## On the minimum direct gap, Young's modulus and Debye temperature of crystals that contain phosphorus

Calculations with vdW-DF-C09 in SIESTA 5.4.2 yield the minimum direct gap, Young's modulus and Debye temperature for 7 crystals that contain phosphorus. These values make up the table.

```
crystal     structure  minimum direct gap (eV)  Young's modulus (GPa)  elastic Debye temperature (K)
InP          wurtzite                     0.56                   76.9                          283.0
GaBP2            P3m1                     0.99                  187.3                          598.2
GaP          wurtzite                     1.27                  122.0                          419.3
AlPSe4            I-4                     1.48                   42.1                          227.9
LiZnP    half-Heusler                     1.64                  133.2                          513.8
AlP          wurtzite                     2.39                  109.1                          518.2
BP           wurtzite                     2.74                  357.0                         1048.9
```

- Among these crystals, BP reaches the highest Debye temperature. The crystal with the lowest Debye temperature is AlPSe4.
- Crystals with a higher Debye temperature tend to have a higher Young's modulus as well.
- The tendency does not hold for AlP and GaP. Although the Debye temperature is higher for AlP, at 518.2 K compared with 419.3 K, its Young's modulus of 109.1 GPa is lower than the 122.0 GPa of GaP.
- The series BP 1048.9 K, AlP 518.2 K, GaP 419.3 K, InP 283.0 K replaces one element by its heavier homologues. Each replacement lowers the Debye temperature.